Computed outward shift of the neighbours and maximum shift of a host atom for point defects in crystals that contain tungsten

This memo covers 14 point defects in crystals that contain tungsten. Their outward shift of the neighbours and maximum shift of a host atom come from rev-vdW-DF2 calculations run in Quantum ESPRESSO 7.5 and are given in the table that follows.

\begin{tabular}{lrrrr}
\hline
crystal & crystal structure & defect & mean outward shift of neighbours (Å) & max. shift of a host atom (Å) \\
\hline
NbW3Se7S & P3m1 & W-on-Se antisite (site 7 of 7), cell of 36 atoms & -0.301 & 0.333 \\
WMoTe3Se & P3m1 & Te vacancy (site 1 of 3), cell of 23 atoms & -0.205 & 0.254 \\
TaWTeS3 & P3m1 & S-on-Te antisite, cell of 24 atoms & -0.052 & 0.058 \\
NbWTe2Se2 & P3m1 & Se-on-Te antisite (next to 3 W), cell of 24 atoms & -0.043 & 0.045 \\
WMo3Te6Se2 & Pmm2 & Se vacancy, cell of 23 atoms & -0.035 & 0.082 \\
W3MoS8 & Pmm2 & S vacancy (site 4 of 4), cell of 23 atoms & -0.031 & 0.040 \\
W2Se3S & P3m1 & S-on-Se antisite (site 2 of 3), cell of 24 atoms & -0.023 & 0.023 \\
W3MoTe4Se4 & P3m1 & Te vacancy (site 4 of 4), cell of 35 atoms & -0.021 & 0.030 \\
WS2 & P6\_3/mmc & W vacancy, cell of 23 atoms & 0.008 & 0.081 \\
NbW2MoS8 & P3m1 & S vacancy (site 7 of 8), cell of 35 atoms & 0.014 & 0.078 \\
W2SeS3 & P3m1 & W vacancy (next to 6 S), cell of 23 atoms & 0.019 & 0.086 \\
WMoO4 & P-6m2 & W vacancy, +2\% biaxial strain in the (0001) plane, cell of 23 atoms & 0.103 & 0.148 \\
NbW2MoSe8 & P-6m2 & Se-on-W antisite, cell of 36 atoms & 0.142 & 0.211 \\
TaWS4 & P-6m2 & S vacancy (next to 3 Ta), cell of 23 atoms & 0.154 & 0.329 \\
\hline
\end{tabular}

The maximum shift of a host atom spans a range from 0.023 Å for the S-on-Se antisite in W2Se3S up to 0.333 Å for the W-on-Se antisite in NbW3Se7S. The maximum shift of a host atom and the outward shift of the neighbours of these crystals do not follow each other in any clear way. The W-on-Se antisite in NbW3Se7S and the S vacancy in TaWS4 are close in maximum shift of a host atom, at 0.333 Å and 0.329 Å, while their outward shift of the neighbours differs noticeably: -0.301 Å for the W-on-Se antisite in NbW3Se7S, 0.154 Å for the S vacancy in TaWS4.